**Maximum shift of a host atom and defect formation energy across a set of point defects in crystals that contain scandium**

Below are the maximum shift of a host atom and defect formation energy of 12 point defects in crystals that contain scandium. All values come from calculations with PET-MAD-S 1.6 in UPET.

```
crystal     crystal structure                                             defect  max. shift of a host atom (Å)  defect formation energy (eV)
ScAl2GaSe6                 R3                  Xe interstitial, cell of 41 atoms                            3.0                           5.3
Ba2ScPbO6               Fm-3m                   C interstitial, cell of 31 atoms                            0.9                          -3.5
Sc4Ir7Si6               Im-3m                  He interstitial, cell of 35 atoms                            0.6                           2.7
NaMg4Sc                 F-43m                   C interstitial, cell of 25 atoms                            0.6                           0.7
Sc2GaBi3                P-6m2         Bi vacancy (7-fold site), cell of 23 atoms                            0.4                           1.0
Sr2Sc2As2C              P-6m2                        C vacancy, cell of 27 atoms                            0.3                           0.0
ScTi2Pt9               P4/mmm                   B interstitial, cell of 25 atoms                            0.2                           0.7
Sc7P3                  P6_3mc                        P vacancy, cell of 39 atoms                            0.2                           0.6
YSc5N6                   P2/m          N vacancy (site 3 of 4), cell of 23 atoms                            0.1                           4.4
Sc2AlN3                  C2/m  Al-on-Sc antisite (site 1 of 2), cell of 36 atoms                            0.1                           1.7
ScTaMo4                 F-43m                       Mo vacancy, cell of 23 atoms                            0.1                           3.1
Sc3In                P6_3/mmc                   H interstitial, cell of 25 atoms                            0.0                          -0.7
```

For these crystals, knowing the maximum shift of a host atom says little about the defect formation energy. Among these crystals, the Xe interstitial in ScAl2GaSe6 has the highest defect formation energy, at 5.3 eV, while the C interstitial in Ba2ScPbO6 has the lowest, at -3.5 eV. All defects are taken as neutral, with energies referred to atoms exchanged with the pure elements.